For each of 11 indium-doped crystals that contain silicon the table gives density of states near the Fermi level, distance to the site's neighbours and substitution energy from PBEsol calculations run in the unnamed plane-wave code.

```
crystal,crystal structure,defect,DOS within 0.4 eV of the Fermi level (states/eV per atom),mean distance to neighbours (Å),substitution energy (eV)
SiGeSn2,P3m1,"In-doped, cell of 32 atoms",0.155,2.597,0.158
SiGe4Sn5,R3m,"In-doped, cell of 30 atoms",0.116,2.748,0.188
ZrTiSi2,Pmc2_1,"In-doped, cell of 32 atoms",0.396,2.749,2.243
Y2Al3SiSn,Cm,"In-doped, cell of 28 atoms",0.326,2.917,0.405
ZrHfSi2,P2_1/m,"In-doped, cell of 32 atoms",0.312,2.793,2.058
Si5Ge5SnC,Pm,"In-doped, cell of 24 atoms",0.125,2.523,-0.705
HfNi2Si2,I4/mmm,"In-doped, cell of 25 atoms",0.579,2.453,2.629
TiTaSi4,F222,"In-doped, cell of 36 atoms",0.273,2.752,1.834
CoSi2,fluorite,"In-doped, cell of 24 atoms",0.395,2.440,2.191
Co2NiSi6,P-3m1,"In-doped, cell of 36 atoms",0.254,2.457,1.627
TaNbWSi6,P2,"In-doped, cell of 36 atoms",0.309,2.875,1.977
```

A higher density of states near the Fermi level generally goes with a higher substitution energy here, though not in every case. An exception: In-doped Y2Al3SiSn has a higher density of states near the Fermi level than In-doped TiTaSi4 (0.326 states/eV per atom against 0.273 states/eV per atom), yet its substitution energy is lower (0.405 eV against 1.834 eV).

If the table is split, the 4 crystals that contain tin come to a mean substitution energy of 0.012 eV, the rest to 2.080 eV. In-doped HfNi2Si2 has the highest substitution energy in the table (2.629 eV), and In-doped Si5Ge5SnC has the lowest substitution energy (-0.705 eV). The defects are neutral, and their energies are for atoms exchanged with the pure elements.